Calculations with LDA, carried out in the unnamed plane-wave code, provide the minimum direct gap and volume per atom of the 9 crystals of four elements listed below.

| crystal | structure | minimum direct gap (eV) | volume per atom (Å³) |
|---|---|---|---|
| Ga4Hg11P4Cl16 | C2/m | 2.4 | 27.414 |
| MgZn3Be2Se6 | P31m | 2.1 | 20.266 |
| Ti2AlPt2P | R3m | 0.6 | 16.529 |
| Ba2ZrTiO6 | P4mm | 2.5 | 13.317 |
| Zn3BeCd4O8 | Pm | 0.2 | 12.452 |
| Sr2HfTiO6 | I4/m | 2.9 | 12.253 |
| SrSc2TiO6 | R32 | 2.3 | 11.953 |
| LuTa2InO8 | P2 | 3.8 | 11.868 |
| MgIn2SiO6 | I4/m | 0.9 | 9.734 |

The minimum direct gap ranges from 0.2 eV for Zn3BeCd4O8 to 3.8 eV for LuTa2InO8. Comparing minimum direct gap with volume per atom across the table does not reveal a consistent trend.